For 7 films with (111) faces that contain cobalt, the surface energy, net spin moment per atom and density of states near the Fermi level below were computed with PBEsol using VASP 6.6.1.

| crystal | crystal structure | film | surface energy (J/m²) | net moment per atom (μB) | DOS within 0.2 eV of the Fermi level (states/eV per atom) |
|---|---|---|---|---|---|
| CoCu3(111) | Cu3Au type | 8.2 Å | 1.8 | 0.33 | 1.18 |
| FeCo3(111) | Cu3Au type | 6.0 Å | 2.5 | 1.86 | 0.94 |
| AlCo3(111) | Cu3Au type | 4.1 Å | 2.0 | 1.10 | 1.15 |
| CoCu2(111) | fluorite | 6.3 Å | 1.0 | 0.58 | 1.93 |
| Co3Mo(111) | Cu3Au type | 4.1 Å | 2.7 | 0.49 | 1.28 |
| Co(111) | fcc | 14.0 Å | 2.5 | 1.61 | 1.09 |
| TiCo3(111) | Cu3Au type | 6.1 Å | 2.6 | 0.74 | 1.12 |

Where the density of states near the Fermi level is higher, the net spin moment per atom tends to be smaller. CoCu2(111) goes against this: its density of states near the Fermi level is higher than that of CoCu3(111) (1.93 states/eV per atom against 1.18 states/eV per atom), yet its net spin moment per atom is larger (0.58 μB against 0.33 μB). The density of states near the Fermi level ranges from 0.94 states/eV per atom for FeCo3(111) to 1.93 states/eV per atom for CoCu2(111).